**Worked example: band gaps of crystals that contain oxygen**

This table gives calculated values of band gaps for 16 crystals that contain oxygen. The calculations were done with PW91 in VASP. The crystal structures used here had already been relaxed with PBE, which is a different method. Unlike the other columns, the mean atomic mass is simply worked out from the formula of each crystal.

| crystal | band gap (eV) | mean atomic mass (u) |
|---|---|---|
| ZrSiO4 (I4_1/amd) | 4.6 | 30.6 |
| Sr2NbSnO6 (P4/mmm) | 0.0 | 48.3 |
| Li2NbBiO6 (R32) | 1.3 | 41.2 |
| SiGeO4 (Cmmm) | 2.7 | 27.5 |
| NbSiO4 (Cmmm) | 0.0 | 30.8 |
| TaVO5 (Pmn2_1) | 1.7 | 44.6 |
| MgZnCd2O4 (P3m1) | 0.4 | 47.3 |
| Hf2SiGeO8 (P-1) | 2.7 | 48.8 |
| ZnSnO3 (R3c) | 1.1 | 46.4 |
| Ca2TiMnO6 (P4/mmm) | 0.0 | 27.9 |
| HfO2 (Pca2_1) | 4.3 | 70.2 |
| Ba2MnCrO6 (P-3m1) | 0.0 | 47.8 |
| MgNiO2 (Fd-3m) | 1.0 | 28.7 |
| Ge2N2O (Cmc2_1) | 2.4 | 37.9 |
| TaWO4 (Cmmm) | 0.0 | 71.5 |
| YTaO4 (P2_1) | 3.1 | 55.6 |

Knowing the band gap of a crystal in this table tells us little about its mean atomic mass. Averaged over the 3 crystals that contain niobium, the band gap is 0.4 eV, compared with 1.8 eV for the remaining crystals.